Crystals of space group Pmma: formation energy and density of states near the Fermi level

We used GPAW 26.7.0 with PBE to calculate the formation energy and density of states near the Fermi level of 14 crystals of space group Pmma. The table shows what came out. Unlike the other columns, the mean atomic mass is taken from the formula and not from the calculations.

| crystal | formation energy (eV/atom) | mean atomic mass (u) | DOS within 0.2 eV of the Fermi level (states/eV per atom) |
|---|---|---|---|
| NbVN2 | -1.057 | 42.97 | 0.324 |
| InCu2Sb | 0.000 | 90.92 | 0.358 |
| PdGe | -0.164 | 89.53 | 0.359 |
| InAg2Sb | 0.033 | 113.08 | 0.384 |
| HfNiSi2 | -0.485 | 73.34 | 0.434 |
| InNi2Sb | -0.201 | 88.49 | 0.464 |
| HfPdSi2 | -0.512 | 85.27 | 0.482 |
| HfTiGe2 | -0.447 | 92.90 | 0.504 |
| HfPtSi2 | -0.595 | 107.44 | 0.513 |
| VMoC2 | -0.099 | 42.73 | 0.629 |
| IrMo | -0.332 | 144.09 | 0.709 |
| AgW | 0.669 | 145.86 | 0.727 |
| TiPt | -0.900 | 121.47 | 1.022 |
| CuRh | 0.116 | 83.23 | 1.247 |

The formation energy and the density of states near the Fermi level do not seem to be connected in any clear way here. The formation energy ranges from -1.057 eV/atom for NbVN2 up to 0.669 eV/atom for AgW. The formation energy falls steadily along HfNiSi2 -0.485 eV/atom, HfPdSi2 -0.512 eV/atom, HfPtSi2 -0.595 eV/atom, where one element moves down its group of the periodic table.